### Table of crystals that contain beryllium: densities of states near the Fermi level

Calculated densities of states near the Fermi level are given for 7 crystals that contain beryllium. The calculations were done with r2SCAN in VASP. Before these calculations, the structures had been relaxed with PBE. The mean atomic mass is fixed by the formula. It is not obtained from the calculations.

| crystal | mean atomic mass (u) | DOS within 0.2 eV of the Fermi level (states/eV per atom) |
|---|---|---|
| CaTiBePb2 (P4/nmm) | 102 | 0.328 |
| YBe2BrN2 (P-6m2) | 36 | 0.306 |
| Be3CuO4 (Amm2) | 19 | 0.268 |
| BeNiCu2 (P4/mmm) | 49 | 0.266 |
| BeAu2 (I4/mmm) | 134 | 0.234 |
| LiBe2SiGe (P4/nmm) | 25 | 0.204 |
| BeInP (P4/nmm) | 52 | 0.187 |

The density of states near the Fermi level ranges from 0.187 states/eV per atom for BeInP to 0.328 states/eV per atom for CaTiBePb2. In this table, no clear relation is seen between density of states near the Fermi level and mean atomic mass.